## Density, mean nearest-neighbour distance and lattice parameter c of crystals of space group I-42d

Calculations with PBEsol+D3(BJ) in GPAW 26.7.0 gave the density, mean nearest-neighbour distance and lattice parameter c of 7 crystals of space group I-42d shown in the table. Mean atomic mass is derived from the formula, not from the calculations.

```
crystal	density (g/cm³)	mean nearest-neighbour distance (Å)	c (Å)	mean atomic mass (u)
MgSiP2	2.352	2.3050	9.8998	28.6
GaAlP2	3.278	2.3516	10.8796	39.7
MgGeP2	3.079	2.3654	10.4302	39.7
AgGaS2	4.863	2.3356	10.4503	60.4
ZnSnP2	4.718	2.3763	11.1751	61.5
GaAgSe2	5.877	2.4531	10.9996	83.9
AlAgTe2	5.626	2.6302	11.9631	97.5
```

Of all entries, AlAgTe2 has the largest lattice parameter c, at 11.9631 Å, and MgSiP2 the smallest, at 9.8998 Å. The data show a general tendency for lattice parameter c to increase as mean atomic mass increases. AgGaS2 departs from the tendency relative to GaAlP2: mean atomic mass 60.4 u against 39.7 u, lattice parameter c 10.4503 Å against 10.8796 Å. Its lattice parameter c is thus smaller although its mean atomic mass is higher.